Computed Young's modulus, elastic constant C11, elastic constant C12 and lattice parameter a for crystals with the rock-salt structure

For 6 crystals with the rock-salt structure, the Young's modulus, elastic constant C11, elastic constant C12 and lattice parameter a were calculated with revPBE in SIESTA. The values are collected in the following table.

```
crystal  Young's modulus (GPa)  C11 (GPa)  C12 (GPa)  a (Å)
LaBi                        65     109.85       14.6   6.71
HgS                         62     112.01       61.9   5.56
ZrC                        391     451.24       99.8   4.73
HfC                        436     498.55      107.1   4.67
TiC                        426     489.92      116.4   4.36
TiN                        442     548.59      122.6   4.27
```

The lattice parameter a ranges from 4.27 Å for TiN to 6.71 Å for LaBi. The orders by elastic constant C12 and by lattice parameter a are exact opposites in this table.